Crystals that contain nitrogen: calculated formation energy and mean nearest-neighbour distance

The table below lists the formation energy and mean nearest-neighbour distance of 6 crystals that contain nitrogen. All values were calculated with r2SCAN+rVV10+SOC in the unnamed plane-wave code.

```
crystal    structure  formation energy (eV/atom)  mean nearest-neighbour distance (Å)
LaSc2N3        P-3m1                     −1.8749                                2.345
YSc2In2N5       Imm2                     −1.2689                                2.281
TaNbN2           P-6                     −1.4122                                2.074
WMoN2           P3m1                     −0.2133                                1.979
TaWN2           P3m1                     −0.4873                                1.962
AlWN2           P3m1                     −0.7689                                1.891
```

In most cases, a larger mean nearest-neighbour distance goes together with a lower formation energy. The trend does not hold for WMoN2 and AlWN2. Although WMoN2 has the larger mean nearest-neighbour distance of the two (1.979 Å against 1.891 Å), its formation energy is higher than that of AlWN2 (−0.2133 eV/atom against −0.7689 eV/atom). The mean formation energy is −0.4898 eV/atom for the 3 crystals that contain tungsten and −1.5187 eV/atom for all other entries. Of all entries, WMoN2 shows the highest formation energy, at −0.2133 eV/atom, while LaSc2N3 shows the lowest formation energy, at −1.8749 eV/atom.